**Crystals of space group P-1 that contain iodine: lattice parameter a and lattice parameter b**

For 6 crystals of space group P-1 that contain iodine, the table gives lattice parameter a and lattice parameter b as calculated with r2SCAN+D3(BJ)-ATM in the unnamed plane-wave code.

| crystal | a (Å) | b (Å) |
|---|---|---|
| SbI3F8 | 5.7035 | 6.360 |
| TeH2C6S2I2 | 7.7918 | 8.173 |
| HC4IN | 5.8886 | 6.532 |
| H2SeC6S2I2 | 7.4748 | 8.408 |
| H2C6S2I2O | 6.9324 | 7.550 |
| SbI3Cl8 | 7.1214 | 7.093 |

The lattice parameter a mostly rises with the lattice parameter b: a larger lattice parameter b tends to mean a larger lattice parameter a. One exception is H2SeC6S2I2. Its lattice parameter b is larger than that of TeH2C6S2I2, 8.408 Å against 8.173 Å, but its lattice parameter a is smaller, 7.4748 Å against 7.7918 Å. The 3 crystals that contain sulfur have a mean lattice parameter a of 7.3997 Å, the others one of 6.2378 Å. TeH2C6S2I2 has the largest lattice parameter a, 7.7918 Å, and SbI3F8 the smallest, 5.7035 Å.